## Calculated band gaps for crystals of space group I4_1/amd that contain oxygen

For 14 crystals of space group I4_1/amd that contain oxygen, the band gaps were calculated with HSE06 using VASP. The results are collected in the following table. The crystal structures had been relaxed with PBEsol beforehand. The mean atomic mass in the table is not a calculated result but follows directly from the chemical formula.

```
crystal  band gap (eV)  mean atomic mass (u)
ScNO4              5.4                 20.49
NaScO2             5.3                 24.99
TiO2               3.6                 26.62
SiGeO4             4.1                 27.45
ScAsO4             5.6                 30.65
YPO4               8.0                 30.65
MgMoO4             5.1                 30.71
SrCrO4             3.8                 33.94
LaPO4              7.5                 38.98
HfSiO4             7.3                 45.10
MgWO4              5.8                 45.36
LuNbO4             5.6                 55.31
HfO2               6.1                 70.16
IrO2               0.0                 74.74
```

The largest band gap in the table belongs to YPO4 (8.0 eV), whereas the smallest band gap is found for IrO2 (0.0 eV). For the crystals considered here, the band gap and the mean atomic mass vary largely independently of each other.